Values for maximum zone-centre phonon frequency without LO shift, mean nearest-neighbour distance and bulk modulus of 13 crystals that contain calcium come from PBEsol calculations run in VASP 6.6.1. The mean atomic mass needs no calculation, just the formula.

```
crystal            structure  max. phonon at Γ, no LO shift (cm⁻¹)  mean nearest-neighbour distance (Å)  bulk modulus (GPa)  mean atomic mass (u)
CaCuH3      cubic perovskite                               1205.81                                 1.93               82.94                    21
CaMgO2                  R-3m                                512.37                                 2.22              132.49                    24
CaScSiH                P-6m2                               1114.40                                 2.36               59.31                    29
CaSi                    Cmcm                                382.42                                 2.74               56.86                    34
CaTeO4                I4_1/a                                752.29                                 1.94               84.77                    39
SrCaO2                 P-6m2                                495.59                                 2.45               98.89                    40
Ca2BrN                  R-3m                                411.60                                 2.59               60.81                    44
BaCaZr2O6               Pmm2                                744.17                                 2.16              140.72                    46
Ca3SbN                 Pm-3m                                319.76                                 2.60               62.30                    51
CaYSbS                P4/mmm                                269.01                                 2.95               60.21                    71
BaCaLi2Sb2             P-3m1                                368.18                                 2.98               36.63                    72
CaCd               CsCl type                                149.91                                 3.27               36.31                    76
CaBi3             Cu3Au type                                140.68                                 3.48               51.13                   167
```

The maximum zone-centre phonon frequency without LO shift ranges from 140.68 cm⁻¹ for CaBi3 to 1205.81 cm⁻¹ for CaCuH3. The maximum zone-centre phonon frequency without LO shift and the mean nearest-neighbour distance tend to move in opposite directions: higher maximum zone-centre phonon frequency without LO shift, smaller mean nearest-neighbour distance. An exception: CaScSiH has a higher maximum zone-centre phonon frequency without LO shift than BaCaZr2O6 (1114.40 cm⁻¹, 744.17 cm⁻¹), and still its mean nearest-neighbour distance is larger (2.36 Å, 2.16 Å).